## Comparing Poisson's ratio and Young's modulus among crystals of three elements

Here we look at 15 crystals of three elements. Their Poisson's ratio and Young's modulus, as listed below, are results of calculations with SevenNet-0, performed in SevenNet 0.13.0.

```
crystal   structure  Poisson's ratio  Young's modulus (GPa)
Na3I2Cl        C2/c           0.2815                  21.59
AlIn3P4       P-43m           0.2968                  73.87
Ta3VC4        Pm-3m           0.3373                 327.72
Sc3In2N5       R-3m           0.2982                 208.88
Ti2NbN3       P-3m1           0.3297                 269.24
LiRuN        P6_3mc           0.3759                  34.20
Zr7VN8        P-3m1           0.3280                 240.41
Mg2TaN3        C2/m           0.3036                 211.19
Ca3GeO        Pm-3m           0.2621                  83.23
AlRu2Mo      P4/mmm           0.4318                 107.92
Fe2NiPt        P3m1           0.4115                 126.75
Co3NiCu2       C2/m           0.3676                 142.21
WMoO6          P2_1           0.1565                 105.20
CaNb2O6       Fm-3m           0.2899                 236.21
ScTaO4         Cmmm           0.3026                 211.14
```

Knowing the Poisson's ratio of a crystal in this table does not allow a reliable guess at its Young's modulus. A similar Poisson's ratio does not imply a similar Young's modulus, as AlIn3P4 (0.2968, 73.87 GPa) and ScTaO4 (0.3026, 211.14 GPa) show.